Bulk modulus, elastic constant C33 and Young's modulus of crystals that contain germanium

Calculated bulk modulus, elastic constant C33 and Young's modulus of 15 crystals that contain germanium (PET-OMat-S, UPET).

```
crystal,structure,bulk modulus (GPa),C33 (GPa),Young's modulus (GPa)
Ru6SiGe,P4/mmm,240,291.17,109.58
Fe4Si3Ge,R3,197,379.45,304.79
Nb3Co3Si2Ge,P-6,194,261.06,235.60
Fe6PtGe,P4/mmm,138,138.45,121.98
Zr4Hf2Ni3Pt3Ge6,P-4m2,134,224.67,171.59
MnAl2ReGe2,P-4m2,120,255.79,145.55
Si14GePb,P-4m2,78,129.14,126.87
Si3Ge,P3m1,77,181.64,135.85
MgGeSeS,R3m,55,89.86,77.59
Li2CdSiGe2,R3m,46,88.03,58.62
GePbTeSe,P4/mmm,46,125.33,60.11
SiGe2Pb3,P3m1,40,79.79,59.90
SiGeSn2Pb2,P3m1,37,69.09,44.43
GeTe,R3m,29,29.77,47.84
Cs2GePbI6,P4/mmm,17,37.09,20.22
```

On the whole, the elastic constant C33 is higher where the bulk modulus is higher. Compared with MnAl2ReGe2, Fe6PtGe has the higher bulk modulus (138 GPa against 120 GPa), yet its elastic constant C33 of 138.45 GPa is lower than the 255.79 GPa of MnAl2ReGe2.

Ru6SiGe has the highest bulk modulus (240 GPa), Cs2GePbI6 the lowest bulk modulus (17 GPa). The mean bulk modulus is 44 GPa among the 5 crystals that contain lead and 123 GPa among the others.